### Crystals that contain lutetium: band gaps from calculations

What you see in the table are the band gaps of 15 crystals that contain lutetium, calculated with WC using GPAW 26.7.0. These calculations use structures that were relaxed with a different method, r2SCAN. The mean atomic mass is just the formula's atomic masses averaged, so it is not an output of the calculations.

| crystal | band gap (eV) | mean atomic mass (u) |
|---|---|---|
| LuSc2AlO6 (P-6m2) | 3.48 | 39 |
| LuYSi2O7 (C2) | 4.73 | 39 |
| LuYAl2O6 (P-3m1) | 3.49 | 41 |
| LaLuAl2O6 (P-3m1) | 3.24 | 46 |
| Lu4Ti3O12 (R-3) | 2.69 | 54 |
| LuGaIn2O6 (P-6m2) | 1.47 | 57 |
| LaLuMgO4 (Aem2) | 3.90 | 57 |
| LaLuTaNbO8 (P2) | 3.51 | 60 |
| Lu2H2C (I-4m2) | 0.56 | 73 |
| LuNi5 (P6/mmm) | 0.00 | 78 |
| LuCu5 (P6/mmm) | 0.00 | 82 |
| LuY2Cd3 (P-3m1) | 0.00 | 115 |
| LuY (WC type) | 0.00 | 132 |
| Lu2SnTe (I-42d) | 0.28 | 149 |
| LuOs2 (P6_3/mmc) | 0.00 | 185 |

Roughly speaking, the crystals with the higher mean atomic mass are the ones with the smaller band gap, though there are exceptions. One pair that breaks the pattern is LaLuMgO4 and LuSc2AlO6. The mean atomic mass of LaLuMgO4 is 57 u and that of LuSc2AlO6 is 39 u, yet the band gap of LaLuMgO4, 3.90 eV, is larger than the 3.48 eV of LuSc2AlO6. Averaged over the 8 crystals that contain oxygen, the band gap is 3.31 eV. Over the remaining crystals it is 0.12 eV. Band gaps calculated with WC are usually smaller than measured ones.